**Calculated density of states near the Fermi level and change in volume per atom for point defects in crystals that contain tungsten**

We ran r2SCAN calculations in the unnamed plane-wave code for 12 point defects in crystals that contain tungsten, and the table gives their density of states near the Fermi level and change in volume per atom.

| crystal | crystal structure | defect | DOS within 0.4 eV of the Fermi level (states/eV per atom) | change in volume (%) |
|---|---|---|---|---|
| Ta2W3Si8Ge2 | Fmm2 | 16.7% Ga | 0.240 | 0.04 |
| W3MoSi8 | Cmmm | Al-doped, cell of 36 atoms | 0.134 | 0.38 |
| WN | WC type | 5.56% La | 0.247 | 8.03 |
| W | bcc | 6.25% Nb | 0.402 | 0.68 |
| WMo7N8 | P-6m2 | 3.12% B | 0.362 | 0.36 |
| NbW2Mo2C5 | P3m1 | Fe-doped, cell of 40 atoms | 0.269 | -0.99 |
| Ti2WMoSi4 | Pmm2 | 25% Ge, +1.5% biaxial strain in the (001) plane | 0.418 | 1.73 |
| W2MoN3 | R32 | 25% Ta | 0.491 | 0.99 |
| HfWO5 | Pm | 5% N | 0.120 | 1.35 |
| W3Mo2N5 | Cm | 11.1% Ta | 0.494 | 0.34 |
| W2Mo3Si3 | Ibam | 16.7% Bi | 0.608 | 6.52 |
| W6MoN7 | P-6m2 | 4.76% Cl | 0.483 | 2.96 |

The densities of states near the Fermi level do not follow the changes in volume per atom in any recognisable pattern. The 8 crystals that contain molybdenum have a mean density of states near the Fermi level of 0.407 states/eV per atom. The others average 0.252 states/eV per atom. The density of states near the Fermi level ranges from 0.120 states/eV per atom for HfWO5 with 5% N up to 0.608 states/eV per atom for W2Mo3Si3 with 16.7% Bi.